# A table of maximum shift of a host atom, defect formation energy and outward shift of the neighbours for point defects in crystals that contain oxygen

For 8 point defects in crystals that contain oxygen, the maximum shift of a host atom, defect formation energy and outward shift of the neighbours were calculated with SevenNet-l3i5 in SevenNet 0.13.0, and the table gathers the results.

```
crystal    crystal structure                                             defect  max. shift of a host atom (Å)  defect formation energy (eV)  mean outward shift of neighbours (Å)
Li2TaNbO6                 R3                       Ta vacancy, cell of 39 atoms                           0.60                         17.23                                  0.26
BaSrTi2O6                R3m                       Sr vacancy, cell of 39 atoms                           0.12                          8.23                                  0.09
Mg3ZnO4                 R-3m         O vacancy (next to 6 Mg), cell of 31 atoms                           0.03                          6.85                                  0.02
Y2TaNbO8                  P2          O vacancy (site 4 of 4), cell of 23 atoms                           0.11                          6.09                                  0.09
Ga3InO6                   Cm          O vacancy (site 4 of 6), cell of 29 atoms                           0.30                          4.08                                  0.12
SiGeSn2O8               Cmm2          O vacancy (site 2 of 4), cell of 23 atoms                           0.71                          3.84                                  0.21
ScInCdO4                 R3m                       Cd vacancy, cell of 48 atoms                           0.16                          3.66                                  0.15
SiGe3O8                 P2/m  Si-on-Ge antisite (site 2 of 2), cell of 48 atoms                           0.09                         −2.93                                 −0.08
```

As a rule, though not without exceptions, the maximum shift of a host atom is larger where the outward shift of the neighbours is larger. The rule does not hold for every pair. The Ta vacancy in Li2TaNbO6 has a larger outward shift of the neighbours than the O vacancy in SiGeSn2O8 (0.26 Å against 0.21 Å), yet a smaller maximum shift of a host atom (0.60 Å against 0.71 Å). Across the table, outward shifts of the neighbours run from −0.08 Å for the Si-on-Ge antisite in SiGe3O8 to 0.26 Å for the Ta vacancy in Li2TaNbO6. The defect energies are for neutral defects, with atoms exchanged with the pure elements.